Calculated density, mean nearest-neighbour distance, formation energy and maximum zone-centre phonon frequency without LO shift of crystals that contain silicon

The following table gives calculated values for the density, mean nearest-neighbour distance, formation energy and maximum zone-centre phonon frequency without LO shift of 16 crystals that contain silicon. The calculations were carried out in UPET with PET-MAD-S 1.6.

```
crystal	density (g/cm³)	mean nearest-neighbour distance (Å)	formation energy (eV/atom)	max. phonon at Γ, no LO shift (cm⁻¹)
Zr2HfTiSi4 (Pmm2)	6.24	2.650	-0.52	375.1
Hf3Pt4Si (Pm)	15.72	2.577	-1.01	354.8
WMoSi4 (Cmmm)	8.16	2.578	-0.39	437.7
ZrTiSi2 (Cmmm)	4.98	2.649	-0.51	340.6
HfSi5N8 (Pm)	4.49	1.748	-1.26	1116.2
ZrTiTa2Si2 (Amm2)	9.17	2.598	-0.27	382.9
Pt7Si2Ge2 (P3m1)	14.28	2.463	-0.36	393.4
TiWSi4 (C2/m)	7.01	2.609	-0.35	389.2
Rb3SiH7 (P4/mbm)	2.79	2.063	-0.22	1816.8
Si7Pb3 (R3m)	5.23	2.484	0.37	474.0
W2Mo2Si5Ge3 (Pm)	9.11	2.587	-0.21	405.6
Ti3TaSi3Ge (Pmm2)	6.61	2.581	-0.44	399.2
Zr3HfSi8 (C222)	5.69	2.645	-0.52	353.3
HfTiSi2Ge2 (F222)	7.43	2.626	-0.42	356.5
Si3Ge4Pb (Pm)	5.07	2.448	0.15	440.9
Si2GeP4 (P2_1/m)	2.70	2.246	0.12	530.8
```

The mean nearest-neighbour distance ranges from 1.748 Å for HfSi5N8 to 2.650 Å for Zr2HfTiSi4. Broadly speaking, the mean nearest-neighbour distance decreases as the maximum zone-centre phonon frequency without LO shift increases in this set, so that a higher maximum zone-centre phonon frequency without LO shift generally means a smaller mean nearest-neighbour distance. The trend does not hold for TiWSi4 and Hf3Pt4Si. Although the maximum zone-centre phonon frequency without LO shift of TiWSi4 is higher (389.2 cm⁻¹ compared with 354.8 cm⁻¹), its mean nearest-neighbour distance of 2.609 Å is larger than the 2.577 Å of Hf3Pt4Si. One more exception can be observed. Here WMoSi4 shows a higher maximum zone-centre phonon frequency without LO shift than Pt7Si2Ge2, with 437.7 cm⁻¹ against 393.4 cm⁻¹, while the mean nearest-neighbour distance of WMoSi4 (2.578 Å) is larger than that of Pt7Si2Ge2 (2.463 Å).